### Crystals with the rock-salt structure: maximum zone-centre phonon frequency without LO shift, Young's modulus and lattice parameter a

The table lists maximum zone-centre phonon frequency without LO shift, Young's modulus and lattice parameter a for 12 crystals with the rock-salt structure, calculated with SevenNet-0 in SevenNet.

```
crystal  max. phonon at Γ, no LO shift (cm⁻¹)  Young's modulus (GPa)   a (Å)
NaCl                                    148.5                  35.22  5.6876
ScSb                                    134.8                  36.23  5.9135
LaS                                     185.6                  69.87  5.8769
YS                                      228.2                  77.27  5.5411
CdO                                     237.9                 118.82  4.7837
ScP                                     253.9                 121.39  5.3217
MgO                                     326.4                 215.12  4.2547
HfN                                     345.6                 251.76  4.5373
ZrN                                     333.8                 271.45  4.6158
NbC                                     382.6                 353.17  4.5046
TiN                                     491.4                 372.55  4.2531
TiC                                     357.7                 401.64  4.3352
```

The highest Young's modulus in the table belongs to TiC (401.64 GPa), the lowest to NaCl (35.22 GPa). Crystals with a higher Young's modulus mostly have a higher maximum zone-centre phonon frequency without LO shift as well. ScSb and NaCl deviate from this tendency. ScSb has the higher Young's modulus of the two (36.23 GPa against 35.22 GPa), yet its maximum zone-centre phonon frequency without LO shift is lower than that of NaCl (134.8 cm⁻¹ against 148.5 cm⁻¹). Series with one element varied down a group: TiN 372.55 GPa, ZrN 271.45 GPa, HfN 251.76 GPa. The Young's modulus decreases at each step.